Computed density of states near the Fermi level and mean nearest-neighbour distance for crystals of space group P-6

The table below lists the density of states near the Fermi level and mean nearest-neighbour distance of 19 crystals of space group P-6, calculated with PBEsol in VASP 6.6.1. The mean atomic mass column needs no calculation of the crystal. The formula fixes it.

\begin{tabular}{lrrr}
\hline
crystal & mean atomic mass (u) & DOS within 0.2 eV of the Fermi level (states/eV per atom) & mean nearest-neighbour distance (Å) \\
\hline
Pt6Si2Pb & 159.32 & 0.2 & 2.5083 \\
TlPd6BBi & 118.08 & 0.4 & 2.4994 \\
TaNbVN3 & 61.14 & 0.2 & 2.0435 \\
MgAuPt4 & 166.93 & 0.7 & 2.7508 \\
Ta2RuN3 & 84.17 & 0.6 & 2.0469 \\
Ba2CuSe3 & 95.85 & 0.9 & 2.5886 \\
Pd3Pt3Si2Ge & 114.81 & 0.2 & 2.4704 \\
Ta2VC3 & 74.81 & 0.5 & 2.0964 \\
TaIr6SiGe & 159.44 & 0.7 & 2.5761 \\
ZrTaRuN3 & 69.21 & 0.6 & 2.1121 \\
Ti6FeTeS & 55.86 & 1.0 & 2.4793 \\
Ir3Mo3SiGe2 & 115.32 & 0.9 & 2.4400 \\
InPd6BBi & 108.13 & 0.3 & 2.5000 \\
Co3Mo3SiGe2 & 70.89 & 1.3 & 2.3774 \\
LiMgPt4 & 135.26 & 0.5 & 2.7178 \\
VW2N3 & 76.77 & 0.8 & 2.0097 \\
NbMo2N3 & 54.47 & 0.8 & 2.0269 \\
Pt6SiGe2 & 149.31 & 0.2 & 2.4632 \\
Hf6FeTeS & 142.94 & 0.7 & 2.6362 \\
\hline
\end{tabular}

- As a rule, the larger the mean nearest-neighbour distance, the higher the mean atomic mass, though not without exceptions.
- Not every pair follows this. For Ba2CuSe3 and Pt6SiGe2 the mean nearest-neighbour distance is 2.5886 Å and 2.4632 Å, and the mean atomic mass is 95.85 u and 149.31 u, so Ba2CuSe3 has the larger mean nearest-neighbour distance but the lower mean atomic mass.
- The largest mean nearest-neighbour distance in the table belongs to MgAuPt4 (2.7508 Å), the smallest to VW2N3 (2.0097 Å).
- With 2.5083 Å and 2.5000 Å, Pt6Si2Pb and InPd6BBi are close in mean nearest-neighbour distance, yet their mean atomic mass is quite different, 159.32 u and 108.13 u.